**Computed formation energy and lattice parameter a for crystals of space group P-6 that contain selenium**

The following table presents calculated values of the formation energy and lattice parameter a for 10 crystals of space group P-6 that contain selenium. The calculations were performed in VASP with PBE.

| crystal | formation energy (eV/atom) | a (Å) |
|---|---|---|
| Sc3CuTeSeS3 | -1.1166 | 8.874 |
| CdW6SnSe6 | -0.1311 | 8.774 |
| CdW6SiSe6 | -0.0178 | 8.409 |
| ZnW6SiSe6 | -0.0025 | 8.299 |
| Ca2Hg2SeC | -0.0948 | 7.627 |
| SrHgPbSe3 | -0.5347 | 7.556 |
| CaHgSnSe3 | -0.5896 | 7.402 |
| CdHgPbSe3 | -0.1071 | 7.315 |
| CaHgGeSe3 | -0.5798 | 7.135 |
| CaMgGeSe3 | -0.8900 | 6.959 |

- The largest lattice parameter a in the table belongs to Sc3CuTeSeS3, at 8.874 Å, while the smallest is that of CaMgGeSe3, at 6.959 Å.
- For the crystals considered here, the lattice parameter a and the formation energy vary largely independently of each other.
- The 3 crystals that contain tungsten have a mean lattice parameter a of 8.494 Å, against 7.553 Å for the remaining crystals.